## A comparison of elastic constant C11, Young's modulus and effective hole mass for crystals that contain tellurium

For this report, the elastic constant C11, Young's modulus and effective hole mass of 18 crystals that contain tellurium were calculated with PBEsol using the unnamed plane-wave code, and the results are collected in the following table.

```
crystal      structure  C11 (GPa)  Young's modulus (GPa)  hole mass (mₑ)
Cd5Te4Se           R3m      65.80                     39             0.1
GeTe               R3m     105.33                     80             0.1
NaAgTe          P4/nmm      64.26                     34             0.2
Mg2Cd2HgTe5        R3m      61.10                     35             0.2
Zn2TeSe            R3m      96.14                     67             0.2
Zn3Te2Se         I-4m2      94.96                     66             0.2
Zn5Te4Se           R3m      90.62                     64             0.2
MgHgTe2          I-42d      48.02                     34             0.2
Zn2AlAgTe4       I-42m      68.12                     55             0.2
ZnTe               R3m      84.72                     62             0.2
Zn4Te2SeS         P3m1      94.30                     68             0.2
Mg2ZnHgTe4       I-42m      52.25                     38             0.2
ZnBeTe2          I-42d      84.91                     79             0.3
Mg2Zn2Te3Se        R3m      67.63                     44             0.3
SrCaTe2         P4/mmm      67.34                     58             0.3
Mg8Te3Se4S        R-3m     111.07                     96             0.3
Mg2Zn3TeSe4        R3m      84.09                     49             0.4
RbBiTe2       P6_3/mmc      44.54                     37             1.2
```

The Young's modulus and the elastic constant C11 appear to be linked, since a higher Young's modulus generally comes with a higher elastic constant C11 in this set. ZnBeTe2 does not follow this trend, however: its Young's modulus is higher than that of Zn3Te2Se (79 GPa against 66 GPa), yet its elastic constant C11, 84.91 GPa, is lower than the 94.96 GPa of Zn3Te2Se. The crystals RbBiTe2 and NaAgTe break the pattern as well, since RbBiTe2 combines the higher Young's modulus of the two (37 GPa vs. 34 GPa) with a lower elastic constant C11 (44.54 GPa vs. 64.26 GPa).